The following table gives calculated volume per atom and density for 14 crystals of space group I4/mmm. The calculations used AM05 as implemented in VASP 6.6.1. Mean atomic masses in the table follow from the formulas and are not outputs of the calculations.

```
crystal	volume per atom (Å³)	density (g/cm³)	mean atomic mass (u)
K2MgH4	15.72	1.6	15.22
CaC2	15.68	2.3	21.37
SrC2	18.80	3.3	37.21
Sc2PC2	12.42	3.9	28.98
CaNi2Si2	14.87	4.8	42.73
Sr2SiO4	11.99	5.3	38.19
SiGe2	17.20	5.6	57.78
BaO2	16.24	5.8	56.44
ZrNi2Si2	13.37	6.6	52.96
Ti3Ru4	14.13	9.2	78.27
Ni	10.44	9.3	58.69
NiAuSn	16.89	12.3	124.79
Ta3NbC4	10.96	13.0	85.47
Ag3Au	16.67	13.0	130.15
```

The table shows no clear relation between the volume per atom and the density. The mean atomic mass divided by the volume per atom gives the density. Expressed in u and Å³, the quotient is converted to g/cm³ by multiplying by 1.6605.